**Elastic constant C13 and Debye temperature in a set of crystals that contain calcium**

What follows is a table of elastic constant C13 and Debye temperature for 15 crystals that contain calcium, computed with SevenNet-l3i5 in SevenNet 0.13.0.

```
crystal        structure  C13 (GPa)  elastic Debye temperature (K)
Ca3La3Pb2           R-3m       18.7                         155.90
SrCa2Sb2           P-3m1       28.6                         176.02
CaSnBi2O6            R-3       29.6                         318.49
Ca6SiSnO2         P4/mmm       40.6                         391.11
Na2Ca6BiSbO12        R-3       41.6                         424.36
SrCaWMoO8            I-4       42.5                         316.36
SrCaMo2O8            I-4       44.1                         349.86
Sr4CaO5             I4/m       44.4                         449.62
Ca6SiGeO2         P4/mmm       44.9                         430.99
Ca3MnO4           P4/mmm       67.4                         587.11
Ca2LaRuO6            R-3       68.0                         451.23
Ca2ZnCdO4         P4/mmm       80.2                         489.77
CaHf2SnO6         P4/mmm       82.3                         460.15
CaTaNO2             P4mm       85.9                         362.70
CaTaNO2           P4/mmm       88.8                         562.72
```

There is a tendency for Debye temperature and elastic constant C13 to rise together: where the Debye temperature is higher, the elastic constant C13 is usually higher too. An exception shows up with Sr4CaO5, whose Debye temperature of 449.62 K is higher than that of CaTaNO2 (P4mm) (362.70 K). Its elastic constant C13, 44.4 GPa, is nonetheless lower than the 85.9 GPa of CaTaNO2 (P4mm). The highest elastic constant C13 in the table belongs to CaTaNO2 (P4/mmm) at 88.8 GPa, and the lowest to Ca3La3Pb2 at 18.7 GPa.